## Mean nearest-neighbour distance, electron affinity and minimum direct gap of films with (0001) faces

The table lists the mean nearest-neighbour distance, electron affinity and minimum direct gap of 8 films with (0001) faces. All values were calculated with WC in SIESTA.

```
crystal       crystal structure                     film  mean nearest-neighbour distance (Å)  electron affinity (eV)  minimum direct gap (eV)
Y3GaO6(0001)                  –  10 Å, Ga at the surface                                2.071                     2.6                     3.94
Y3AlO6(0001)                  –  10 Å, Al at the surface                                2.050                     2.3                     4.20
In2O3(0001)                R-3c                    7.3 Å                                2.087                     5.5                     1.71
Rh2O3(0001)                R-3c                    9.4 Å                                1.973                     4.5                     0.41
Si3N4(0001)              P6_3/m                    5.8 Å                                1.674                     3.9                     2.21
GeO2(0001)               P3_121                    5.6 Å                                1.724                     6.3                     1.87
Ga2Se3(0001)               R-3c                    8.8 Å                                2.580                     5.5                     0.69
Y2O3(0001)                    –   10 Å, Y at the surface                                2.159                     0.5                     3.25
```

Crystals with a larger minimum direct gap mostly have a smaller electron affinity. The tendency does not hold for GeO2(0001) and Rh2O3(0001). The minimum direct gap of GeO2(0001) is 1.87 eV, that of Rh2O3(0001) is 0.41 eV. The electron affinity of GeO2(0001) is 6.3 eV, that of Rh2O3(0001) is 4.5 eV, so it is larger for GeO2(0001). Split the table into two groups. The 3 crystals that contain yttrium have a mean minimum direct gap of 3.80 eV. The rest have a mean of 1.38 eV.